Computed substitution energy and change in volume per atom of oxygen-doped crystals that contain nitrogen

The table lists 7 oxygen-doped crystals that contain nitrogen with their substitution energy and change in volume per atom. All values were calculated with SevenNet-l3i5 in SevenNet 0.13.0.

| crystal | crystal structure | defect | substitution energy (eV) | change in volume (%) |
|---|---|---|---|---|
| Na3N | P6/mmm | O-doped, cell of 32 atoms | −4.0 | −0.424 |
| InN | zinc blende | O-doped, cell of 32 atoms | −2.7 | 0.633 |
| Ge2SnN4 | Imma | O-doped, cell of 28 atoms | −2.0 | 2.078 |
| ZrN | NiAs type | O-doped, cell of 36 atoms | −1.8 | −0.198 |
| Ge3N4 | P31c | O-doped, cell of 28 atoms | −1.2 | 1.657 |
| HfN | rock salt | O-doped, cell of 54 atoms | −1.2 | 0.079 |
| TaNbN2 | P-6m2 | O-doped, cell of 48 atoms | −0.8 | −0.116 |

No clear link between the change in volume per atom and the substitution energy appears in these data. The largest change in volume per atom in the table belongs to O-doped Ge2SnN4, at 2.078 %. The smallest belongs to O-doped Na3N, at −0.424 %. Each defect is neutral. Its energy is computed for atoms exchanged with the pure elements.